With Quantum ESPRESSO 7.5, the formation energy and density of states at the Fermi level were computed at the PBE level for 8 crystals that contain oxygen, which are collected in the following table. The mean atomic mass is not a calculated result but follows directly from the chemical formula.

```
crystal             mean atomic mass (u)  formation energy (eV/atom)  DOS at the Fermi level (states/eV per atom)
YV3O6 (R3)                            34                       -2.53                                          0.6
LaFeBiO (P4/nmm)                     105                       -1.45                                          0.6
LaTiO3 (I4/mcm)                       47                       -3.19                                          0.5
TaVO4 (Cmmm)                          49                       -2.57                                          0.5
BC2O (P222_1)                         13                        0.04                                          0.3
Ca2TiNbO6 (P4/mmm)                    32                       -2.93                                          0.2
LaCuO2 (P3m1)                         59                       -1.94                                          0.2
LaAgO2 (P-6m2)                        70                       -1.96                                          0.0
```

The density of states at the Fermi level and the mean atomic mass appear to be unrelated for the crystals listed here.